### Computed work function and maximum atomic spin moment for films that contain silicon

The table lists the work function and maximum atomic spin moment of 7 films that contain silicon, all calculated with LDA in VASP. We take the geometries from an earlier relaxation with PBE.

```
crystal        crystal structure                    film  work function (eV)  max. spin moment of an atom (μB)
CaMnSi(100)               P4/nmm                   3.9 Å               2.906                               2.9
LaCoSi(100)               P4/nmm                  10.1 Å               3.206                               0.0
VSi2(0001)                P6_422                   8.5 Å               4.384                               0.6
Mn2SiGe(100)                P2_1                   4.6 Å               4.646                               2.6
Al2Co3Si(100)                  –  8 Å, Si at the surface               4.784                               0.9
CrSi(11-20)             P6_3/mmc                   8.3 Å               5.015                               2.2
Fe3Si(110)                 Fm-3m                   9.9 Å               5.094                               2.5
```

Knowing the work function of a crystal here tells little about its maximum atomic spin moment. The maximum atomic spin moment ranges from 0.0 μB for LaCoSi(100) to 2.9 μB for CaMnSi(100).